Below are the calculated volume per atom and formation energy of 14 crystals that contain calcium. All values come from PBE calculations in SIESTA.

```
crystal              volume per atom (Å³)  formation energy (eV/atom)
BaCaW2S6 (P4/mmm)                    21.7                      -1.006
BaSr2Ca3Hg4 (Pm)                     32.4                      -0.586
Ca2TiMoO6 (I4/m)                     11.8                      -2.812
Ca2AgSn (Amm2)                       28.1                      -0.492
SrCaCd2O4 (P4/mmm)                   15.7                      -1.818
Ca2PbO4 (Pbam)                       14.5                      -2.211
Ca2TiTaO6 (Fm-3m)                    12.4                      -3.093
CaCu2Ge2 (I4/mmm)                    17.9                      -0.366
CaSi (Cmcm)                          23.8                      -0.587
Ca6As3BrCl2 (P31m)                   30.6                      -1.747
Ba2Ca2Li3MgZn4 (Pm)                  24.9                      -0.103
CaIrSi3 (I4mm)                       17.7                      -0.643
Ca3Zr2Te3S4 (I4mm)                   29.8                      -1.350
SrCaHfGeO6 (F-43m)                   12.6                      -2.824
```

Among these crystals, the formation energy is highest for Ba2Ca2Li3MgZn4, at -0.103 eV/atom, and lowest for Ca2TiTaO6, at -3.093 eV/atom. In general, the formation energy is higher where the volume per atom is larger. The tendency fails for Ca6As3BrCl2 and CaCu2Ge2. Although Ca6As3BrCl2 has the larger volume per atom, 30.6 Å³ against 17.9 Å³, its formation energy of -1.747 eV/atom is lower than the -0.366 eV/atom of CaCu2Ge2. Ba2Ca2Li3MgZn4 and BaSr2Ca3Hg4 form another exception. Although BaSr2Ca3Hg4 has the larger volume per atom of the two, at 32.4 Å³ compared with 24.9 Å³, its formation energy of -0.586 eV/atom is lower than the -0.103 eV/atom of Ba2Ca2Li3MgZn4.